Computed values of the net spin moment per atom, density of states near the Fermi level and degree of spin polarisation near the Fermi level are given for 17 crystals that contain palladium. We used AM05 within SIESTA 5.4.2. Before computing these properties, we relaxed each structure with PBEsol. We list the mean atomic mass for reference. It derives from the formula, not from the calculations.

```
crystal             mean atomic mass (u)  net moment per atom (μB)  DOS within 0.2 eV of the Fermi level (states/eV per atom)  degree of spin polarisation (%)
AlFeNi3Pd3 (P-4m2)                 72.27                      0.62                                                      0.774                            39.50
Fe2PdPt (Pmmm)                    103.30                      1.63                                                      0.645                            47.35
MnPd2Pt2Ru3 (Pmmm)                120.14                      0.15                                                      1.204                            19.59
Co5Pd (P4/mmm)                     66.85                      1.41                                                      1.135                            71.54
AlFeCu3Pd3 (P-4m2)                 74.09                      0.46                                                      0.613                            61.33
MnCo3Pd2Pt2 (Pmmm)                104.34                      1.08                                                      1.537                            26.83
Co2PdPt (Pmmm)                    104.84                      1.10                                                      1.209                            70.45
Fe3CoNiPd (Amm2)                   65.26                      1.73                                                      0.864                            54.84
MnCo2Ni4Pd (Pmm2)                  64.25                      0.96                                                      1.568                            19.02
Fe3Pd4Pt (Pmmm)                    98.54                      1.33                                                      0.807                            63.14
MnFe3Pd2Pt2 (Pmmm)                103.18                      1.66                                                      1.136                            42.40
Fe2Ni3Pd3 (Pm)                     75.88                      1.04                                                      1.048                            64.66
MnFeCo3Pd3 (P4mm)                  75.86                      1.50                                                      1.012                            34.02
ZnCo3PdPt3 (P4mm)                 116.73                      0.83                                                      1.043                            64.54
VPdPt2Si2Ge2 (Pm)                  93.62                      0.07                                                      0.629                             1.43
Mn2PdPt (Pmmm)                    102.84                      2.17                                                      0.467                            29.55
Ni7Pd (Fm-3m)                      64.66                      0.61                                                      1.655                            79.96
```

No systematic dependence of the density of states near the Fermi level on the net spin moment per atom appears in these data.